# Density, elastic constant C11, volume per atom and elastic constant C13 computed for crystals of three elements

Calculations with PBEsol in VASP 6.6.1 gave the density, elastic constant C11, volume per atom and elastic constant C13 of the 10 crystals of three elements listed here.

```
crystal           density (g/cm³)  C11 (GPa)  volume per atom (Å³)  C13 (GPa)
WMoC (P3m1)                  13.1      531.3                12.325        235
TiTaRe2 (P4mm)               16.2      410.3                15.383        195
TaNbW2 (P4mm)                16.1      423.4                16.512        177
CdGeO3 (R-3)                  6.8      304.9                11.409        100
Al2CS (P-4m2)                 2.7      245.6                15.180         82
InAuSb (P4/nmm)               9.8       95.0                24.525         66
Ga2CS (P6_3/mmc)              5.9      237.0                12.979         59
BaBe2P2 (I4/mmm)              4.1      162.7                17.419         42
Sn2SbCl (P-6m2)               5.6       54.7                29.401         36
Al2SbP (R3m)                  3.5      117.6                24.627         36
```

Crystals with a higher elastic constant C13 tended to have a higher elastic constant C11 as well. Compared with BaBe2P2, InAuSb had a higher elastic constant C13, 66 GPa against 42 GPa, but a lower elastic constant C11, 95.0 GPa against 162.7 GPa, contrary to the tendency.